For 7 crystals of space group I4/mcm we calculated the electron–phonon coupling constant, transverse speed of sound, maximum zone-centre phonon frequency without LO shift and Young's modulus with PBEsol, using the unnamed plane-wave code, and the results are collected in the following table.

| crystal | electron–phonon coupling λ | transverse speed of sound (km/s) | max. phonon at Γ, no LO shift (cm⁻¹) | Young's modulus (GPa) |
|---|---|---|---|---|
| InAu2 | 0.41 | 1.52 | 173.98 | 88 |
| CuIr2 | 1.57 | 1.71 | 462.16 | 153 |
| In2Ir | 0.63 | 1.96 | 202.38 | 121 |
| In2Rh | 0.57 | 2.12 | 229.74 | 110 |
| In2Co | 0.33 | 2.31 | 238.84 | 109 |
| Al5Cu | 0.40 | 3.39 | 371.58 | 102 |
| Al5Co | 0.26 | 3.84 | 438.75 | 134 |

The electron–phonon coupling constant spans from 0.26 for Al5Co to 1.57 for CuIr2. Crystals with a larger electron–phonon coupling constant mostly have a lower transverse speed of sound. In2Ir and InAu2 go against this. Although In2Ir has the larger electron–phonon coupling constant of the two, 0.63 against 0.41, its transverse speed of sound is higher, 1.96 km/s against 1.52 km/s. The series In2Co 0.33, In2Rh 0.57, In2Ir 0.63 swaps one element for the next one down its group, and each step raises the electron–phonon coupling constant.